The maximum gap near the Fermi level, change in volume per atom and distance to the site's neighbours of 7 point defects in crystals that contain gallium were calculated with r2SCAN+D3(BJ) in GPAW 26.7.0 and are gathered in the table that follows.

```
crystal   crystal structure                                             defect  max. gap near the Fermi level (eV)  change in volume (%)  mean distance to neighbours (Å)
GaInTe2                P3m1                                           5.56% Br                                 0.5                -0.672                            2.853
Ga2InSe3               P3m1                          I-doped, cell of 36 atoms                                 0.9                 1.885                            2.819
Ga7As2P5                R3m                         Ge-doped, cell of 42 atoms                                 1.3                 0.552                            2.404
Ga2SeS                  R3m                         As-doped, cell of 32 atoms                                 1.3                -0.356                            2.396
GaP                   I-4m2  12.5% Zn, +1.5% biaxial strain in the (001) plane                                 1.5                -0.554                            2.340
GaS                    R-3m                                              25% C                                 0.3                -6.213                            2.202
Ga3AlN4                  Pm                                              25% C                                 1.8                 3.656                            2.012
```

The maximum gap near the Fermi level and the change in volume per atom move largely in step, and a larger change in volume per atom is found mostly among the crystals whose maximum gap near the Fermi level is larger. Among the crystals that break the pattern are GaP with 12.5% Zn and I-doped Ga2InSe3, where a larger maximum gap near the Fermi level for GaP with 12.5% Zn (1.5 eV against 0.9 eV) goes with a smaller change in volume per atom (-0.554 % against 1.885 %). At 3.656 %, the change in volume per atom of Ga3AlN4 with 25% C is the largest listed, whereas that of GaS with 25% C, at -6.213 %, is the smallest.